### Crystals of space group Aem2: lattice parameter a and lattice parameter b

Values for lattice parameter a and lattice parameter b of 8 crystals of space group Aem2 come from PBEsol calculations run in SIESTA.

```
crystal       a (Å)  b (Å)
MgZnCdHgTe4  9.0719  9.077
Hg4Te2SeS    8.9407  8.911
CdGeAs2      8.4272  8.411
In2CuAgSe4   8.3788  8.391
GaCuTeS      8.0168  7.986
Ga2HgS4      7.7086  7.575
GaCd2AgO4    6.8728  6.850
GaCd2AuO4    6.8720  6.823
```

MgZnCdHgTe4 has the largest lattice parameter a (9.0719 Å), GaCd2AuO4 the smallest (6.8720 Å). Sorted by the lattice parameter b, the crystals come out in exactly the same order as sorted by the lattice parameter a, with no exceptions. Mean lattice parameter a: 7.3675 Å for the 4 crystals that contain gallium, 8.7046 Å for the others.